For 16 crystals that contain antimony, we calculated the formation energy and minimum optical phonon frequency with MACE-MPA-0 in MACE, and the results are gathered in the table below.

| crystal | formation energy (eV/atom) | min. optical phonon at Γ (cm⁻¹) |
|---|---|---|
| Ca4SbPO (I4mm) | −1.6923 | 78.4 |
| Na2SnSbCO7 (P2_1/m) | −1.6740 | −47.2 |
| CeTi2Si2Sb (P4mm) | −0.4330 | 66.7 |
| AlGa7Sb2As6 (Pm) | −0.2924 | 49.0 |
| CeTi2Sn2Sb (P4mm) | −0.2691 | 34.2 |
| InGeSbSe4 (I-4m2) | −0.2450 | −84.8 |
| Al2GaSb2As (Cm) | −0.2393 | 63.1 |
| Ni3Sn2Sb2 (Cm) | −0.2135 | 84.8 |
| GaSb (wurtzite) | −0.1662 | 47.6 |
| AlCo2Sb (Pmn2_1) | −0.1572 | 90.3 |
| ZrZn4Sb2As2 (P4/mmm) | −0.1132 | 21.1 |
| B3SbP4 (P-4m2) | −0.1011 | −58.6 |
| In3Au3Sb2 (Pmm2) | −0.0707 | 10.4 |
| TaCd2SbAs4 (Pmm2) | 0.0406 | 32.4 |
| Co2Au4Pd3Sb3 (P3m1) | 0.1128 | 10.2 |
| Co3Cu3Sb2 (P-4m2) | 0.1300 | 85.7 |

For this set of crystals, the minimum optical phonon frequency and the formation energy vary without any clear link between them. For the formation energy, the two extremes are Co3Cu3Sb2, at 0.1300 eV/atom, and Ca4SbPO, at −1.6923 eV/atom.

Imaginary phonon frequencies are written in the table as negative numbers. If any appear, the structure cannot be stable in this particular form.